Crystals of space group P-3m1 that contain sulfur: Poisson's ratio, lattice parameter a and elastic constant C44

The table lists the Poisson's ratio, lattice parameter a and elastic constant C44 of 6 crystals of space group P-3m1 that contain sulfur, all calculated with PBE in CP2K.

| crystal | Poisson's ratio | a (Å) | C44 (GPa) |
|---|---|---|---|
| Ge3Se2S | 0.2024 | 3.9518 | 61.6 |
| Pb3SeS2 | 0.2521 | 4.2959 | 42.9 |
| Pb3Se2S | 0.2564 | 4.3517 | 42.0 |
| LiSbS2 | 0.2773 | 3.8735 | 14.4 |
| MnCdS2 | 0.3731 | 3.7746 | 12.3 |
| ScGaAu2S4 | 0.3580 | 3.7349 | 9.2 |

The largest lattice parameter a belongs to Pb3Se2S, at 4.3517 Å, and the smallest lattice parameter a to ScGaAu2S4, at 3.7349 Å. On the whole, the crystals with a higher elastic constant C44 are also the ones with a larger lattice parameter a. Ge3Se2S breaks this: its elastic constant C44 is higher than that of Pb3Se2S, 61.6 GPa against 42.0 GPa, yet its lattice parameter a is smaller, 3.9518 Å against 4.3517 Å.